Refractive index at 193 nm, minimum direct gap and density computed for crystals that contain sulfur

The table below lists the refractive index at 193 nm, minimum direct gap and density of 7 crystals that contain sulfur, all calculated with rev-vdW-DF2 in VASP.

| crystal | structure | refractive index at 193 nm | minimum direct gap (eV) | density (g/cm³) |
|---|---|---|---|---|
| PbS | Cmcm | 0.9 | 1.063 | 7.6 |
| Lu2S3 | Pnma | 2.3 | 0.587 | 7.4 |
| Sb2S3 | Pnma | 1.1 | 1.222 | 4.7 |
| SnS2 | P6_3mc | 1.9 | 1.328 | 4.4 |
| PdGeS3 | C2/m | 2.0 | 1.304 | 4.3 |
| ZrS2 | CdI2 type | 1.7 | 1.450 | 3.8 |
| P2S3 | Pnma | 1.7 | 0.888 | 2.6 |

If you sort the crystals by refractive index at 193 nm, the density jumps around without any clear trend. The refractive index at 193 nm ranges from 0.9 for PbS up to 2.3 for Lu2S3.